## Results for single layers: band gap and mean nearest-neighbour distance

Listed below are 10 single layers with their band gap and mean nearest-neighbour distance, as obtained from PBE calculations in GPAW 26.7.0.

```
crystal      band gap (eV)  mean nearest-neighbour distance (Å)
Ge                    0.00                               2.3724
TiSnSe4               0.00                               2.6149
AlCuAsI               0.00                               2.4880
ReWMoS6               0.00                               2.4047
ZnAl2S4               0.00                               2.2808
NbSnSe4               0.00                               2.6373
In2Sb2TeSe5           0.41                               2.7819
ZrHfPt2Se8            0.89                               2.5727
In4ICl3               2.03                               2.9199
Bi2I3BrCl2            2.73                               2.8946
```

Crystals with a larger band gap tend to have a larger mean nearest-neighbour distance as well. Against this tendency, the mean nearest-neighbour distance of ZrHfPt2Se8 (2.5727 Å) is smaller than that of NbSnSe4 (2.6373 Å), even though the band gap of ZrHfPt2Se8 (0.89 eV) is larger than that of NbSnSe4 (0.00 eV). The mean nearest-neighbour distance ranges from 2.2808 Å for ZnAl2S4 to 2.9199 Å for In4ICl3.